Crystals that contain arsenic: longitudinal speed of sound and volume per atom

Using SIESTA with LDA, the longitudinal speed of sound and volume per atom were calculated for 15 crystals that contain arsenic, and the results are collected below.

```
crystal     structure  longitudinal speed of sound (km/s)  volume per atom (Å³)
B2AsN           P-4m2                                 9.6                  9.30
B2AsP           P-4m2                                 9.0                 12.51
YAsO4        I4_1/amd                                 6.7                 12.79
Ga3AsN2         I-4m2                                 6.0                 14.35
B2SbAs          P-4m2                                 6.6                 15.65
ScAlAs2        P4/mmm                                 5.6                 18.95
Al4AsP3         P-43m                                 7.2                 20.74
Ga2AsP          P-4m2                                 5.5                 21.18
YAlAs2         P4/mmm                                 5.2                 21.46
Ga2InAs2P        P3m1                                 4.9                 23.36
Al2InAs3        I-4m2                                 5.2                 24.10
MgCdGe2As4        I-4                                 4.5                 24.60
AlIn2As3        I-4m2                                 4.6                 25.98
In2AsP          P-4m2                                 4.5                 26.45
Mg2AsBr           R3m                                 3.7                 27.72
```

As a rule, though not without exception, the crystals with a higher longitudinal speed of sound show a smaller volume per atom. The tendency does not hold for Al4AsP3 and Ga3AsN2. Although Al4AsP3 has a higher longitudinal speed of sound (7.2 km/s, against 6.0 km/s for Ga3AsN2), its volume per atom of 20.74 Å³ is larger than the 14.35 Å³ of Ga3AsN2. Of all entries, the longitudinal speed of sound is highest for B2AsN, at 9.6 km/s, and lowest for Mg2AsBr, at 3.7 km/s. The 3 crystals that contain boron have a mean longitudinal speed of sound of 8.4 km/s, compared with 5.3 km/s for the rest.